## Computed ionisation energy, electron affinity and band gap for films that contain nitrogen

For 6 films that contain nitrogen, I calculated the ionisation energy, electron affinity and band gap with WC as implemented in SIESTA. The results are collected in the following table. The structures used here are those obtained from an earlier relaxation with LDA.

```
crystal,crystal structure,film,ionisation energy (eV),electron affinity (eV),band gap (eV)
GaN(110),–,"8 Å, Ga at the surface",5.6,3.95,1.7
Al2Ga3N5(110),–,"8 Å, Al at the surface",5.3,3.61,1.7
Li2TaNbN4(010),C2/m,6.1 Å,4.3,2.73,1.5
MgGeN2(100),Pna2_1,10.9 Å,4.6,3.15,1.4
Ga3B2N5(110),–,"8 Å, B at the surface",6.0,4.69,1.3
ScInN2(010),C2/m,6.4 Å,4.1,3.79,0.3
```

Of the crystals in the table, Ga3B2N5(110) has the highest ionisation energy (6.0 eV) and ScInN2(010) the lowest (4.1 eV). As a rule, though with some exceptions, I find a larger electron affinity for crystals whose ionisation energy is higher. The tendency does not hold for MgGeN2(100) and ScInN2(010). The ionisation energy of MgGeN2(100) is higher (4.6 eV, against 4.1 eV for ScInN2(010)). Its electron affinity is smaller (3.15 eV, against 3.79 eV). The 3 crystals that contain gallium have a mean ionisation energy of 5.6 eV, compared with 4.3 eV for the others.